### Results for crystals of space group Immm that contain sulfur: formation energy, density and maximum zone-centre phonon frequency without LO shift

For each of 11 crystals of space group Immm that contain sulfur, the table gives formation energy, density and maximum zone-centre phonon frequency without LO shift. Values are results of MACE-MPA-0 calculations carried out with MACE.

| crystal | formation energy (eV/atom) | density (g/cm³) | max. phonon at Γ, no LO shift (cm⁻¹) |
|---|---|---|---|
| ZrNbGe2S8 | −0.57 | 3.84 | 340.8 |
| ZrHf2S6 | −1.27 | 5.83 | 267.0 |
| Au8S | 0.21 | 15.06 | 233.2 |
| Ca2MgS3 | −1.88 | 2.58 | 258.6 |
| Pb3SeS2 | −0.55 | 7.49 | 193.7 |
| NaLiCu2S2 | −0.66 | 2.63 | 406.9 |
| MgPb2Se2S | −0.75 | 6.59 | 217.2 |
| SiSn3S8 | −0.19 | 3.92 | 341.3 |
| Sc2TeS2 | −1.68 | 3.68 | 274.6 |
| Cd5SeS4 | −0.50 | 5.96 | 234.3 |
| TaNbS5 | −0.60 | 4.08 | 413.4 |

A higher maximum zone-centre phonon frequency without LO shift mostly goes with a lower density in this set. The tendency does not hold for TaNbS5 compared with Ca2MgS3. With a higher maximum zone-centre phonon frequency without LO shift (413.4 cm⁻¹, against 258.6 cm⁻¹ for Ca2MgS3), TaNbS5 has a higher density, 4.08 g/cm³ against 2.58 g/cm³.

Au8S (maximum zone-centre phonon frequency without LO shift 233.2 cm⁻¹) and Cd5SeS4 (maximum zone-centre phonon frequency without LO shift 234.3 cm⁻¹) are nearly matched in maximum zone-centre phonon frequency without LO shift. Their densities, 15.06 g/cm³ and 5.96 g/cm³, are not. Of the crystals listed, TaNbS5 has the highest maximum zone-centre phonon frequency without LO shift, at 413.4 cm⁻¹, and Pb3SeS2 the lowest, at 193.7 cm⁻¹.